# Crystals of space group P-31m: transverse speed of sound and lattice parameter c

For 8 crystals of space group P-31m, the transverse speed of sound and lattice parameter c were calculated with SevenNet-l3i5 using SevenNet 0.13.0, and the results are collected below.

```
crystal      transverse speed of sound (km/s)   c (Å)
Sc6O                                      3.5  5.1276
SrBi2O6                                   2.2  5.4425
SrSb2O6                                   2.9  5.4602
Zr10AlSi6Sn                               2.7  5.7180
Y6O                                       1.3  5.7621
Zr10AlIn6Sn                               1.9  5.9725
Ag2Pd7                                    2.0  6.9261
Ag2Au7                                    0.9  7.3291
```

Of all the crystals listed, Sc6O comes out with the highest transverse speed of sound (3.5 km/s), while Ag2Au7 has the lowest (0.9 km/s). A higher transverse speed of sound tends to come with a smaller lattice parameter c in this table. Ag2Pd7 and Y6O go against this: Ag2Pd7 has a transverse speed of sound of 2.0 km/s and Y6O one of 1.3 km/s, but the lattice parameter c is 6.9261 Å for Ag2Pd7 and 5.7621 Å for Y6O, so that of Ag2Pd7 is larger.